# Calculated ionisation energy and minimum direct gap for films that contain sulfur

This table gathers the ionisation energy and minimum direct gap of 8 films that contain sulfur, all computed at the LDA level with PySCF 2.15.1. The crystal structures used here had previously been relaxed with PBE.

| crystal | crystal structure | film | ionisation energy (eV) | minimum direct gap (eV) |
|---|---|---|---|---|
| SnSeS(110) | Imma | 10.8 Å | 6.000 | 0.420 |
| Pb4SeS3(10-10) | R-3m | 6.2 Å | 4.951 | 0.424 |
| SnPb2Se2S(11-20) | P3m1 | 6.5 Å | 4.826 | 0.714 |
| Ge2SnTe2S(010) | Cm | 8.4 Å | 4.981 | 0.949 |
| Sn2SeS(100) | Pmn2_1 | 4.1 Å | 5.168 | 1.001 |
| SnPbSeS(11-20) | R3m | 8.5 Å | 4.874 | 1.086 |
| Pb2TeS(11-20) | R-3m | 8.9 Å | 5.019 | 1.206 |
| Al2SeS(100) | Pmn2_1 | 7.5 Å | 5.929 | 1.608 |

Knowing the ionisation energy of one of these crystals says little about its minimum direct gap. Among these crystals, Al2SeS(100) has the largest minimum direct gap, at 1.608 eV, and SnSeS(110) the smallest, at 0.420 eV. Similar ionisation energies of 4.951 eV and 4.981 eV conceal a clear difference in minimum direct gap between Pb4SeS3(10-10) and Ge2SnTe2S(010): 0.424 eV compared with 0.949 eV.